**Results for distance to the site's neighbours, change in volume per atom and density of states near the Fermi level of point defects in crystals that contain tellurium**

The table lists the distance to the site's neighbours, change in volume per atom and density of states near the Fermi level of 8 point defects in crystals that contain tellurium, as calculated with LDA in CP2K.

| crystal | crystal structure | defect | mean distance to neighbours (Å) | change in volume (%) | DOS within 0.4 eV of the Fermi level (states/eV per atom) |
|---|---|---|---|---|---|
| MoTeSe | Pmn2_1 | 25% As | 2.52 | -4.65 | 0.343 |
| GaTe | P6_3/mmc | Zn-doped, cell of 32 atoms | 2.55 | -1.17 | 0.095 |
| Ti2Sn2Te3S5 | Pm | 10% Cl | 2.70 | 2.00 | 0.369 |
| MoTeS | Pm | 25% Bi | 2.83 | -0.43 | 0.464 |
| GeSb2Te2Se2 | R-3m | As-doped, cell of 28 atoms | 2.87 | -0.25 | 0.326 |
| Sn2TeSeS2 | P3m1 | 25% Ga, +1% biaxial strain in the (0001) plane | 2.91 | 2.02 | 0.262 |
| GeSb2Te4 | R-3m | Cd-doped, cell of 28 atoms | 2.98 | -0.65 | 0.421 |
| GaIn2Te2Se | P3m1 | 25% Pb | 3.16 | 2.17 | 0.362 |

A tendency is seen for the change in volume per atom to rise with the distance to the site's neighbours: a larger distance to the site's neighbours mostly goes with a larger change in volume per atom. One exception is given by Cd-doped GeSb2Te4, whose distance to the site's neighbours (2.98 Å) is larger than that of Ti2Sn2Te3S5 with 10% Cl (2.70 Å) while its change in volume per atom (-0.65 %) is smaller than that of Ti2Sn2Te3S5 with 10% Cl (2.00 %). For GaIn2Te2Se with 25% Pb a distance to the site's neighbours of 3.16 Å was obtained, the largest in the set, and for MoTeSe with 25% As one of 2.52 Å, the smallest.